Using MACE with MACE-MPA-0, we computed the density and volume per atom of 8 crystals that contain carbon. The table gives the values.

\begin{tabular}{lrrr}
\hline
crystal & structure & density (g/cm³) & volume per atom (Å³) \\
\hline
TiWCN & P3m1 & 10.6 & 10.1 \\
Ta2Mo4CN5 & P3m1 & 11.0 & 10.5 \\
GdC2 & I4/mmm & 6.9 & 14.6 \\
Si7C & Amm2 & 2.4 & 17.7 \\
Ta3Al3C5 & P6\_3/mmc & 9.2 & 11.3 \\
HfNb2VC4 & R3m & 8.7 & 11.1 \\
Nb2C & Pbcn & 7.8 & 14.1 \\
Gd2C & R-3m & 7.6 & 23.7 \\
\hline
\end{tabular}

The volume per atom and the density mostly moved in opposite directions: where the volume per atom was larger, the density was usually lower. Comparing Ta2Mo4CN5 with TiWCN gave an exception. Ta2Mo4CN5 had a larger volume per atom, 10.5 Å³ against 10.1 Å³, and still a density that was higher, 11.0 g/cm³ against 10.6 g/cm³. For Ta2Mo4CN5 the volume per atom was larger than for TiWCN, yet the density was higher. This followed from the mean atomic mass, which was 69.0 u for Ta2Mo4CN5 and 64.4 u for TiWCN. Ta2Mo4CN5 came out with the highest density, 11.0 g/cm³, while Si7C had the lowest density, 2.4 g/cm³.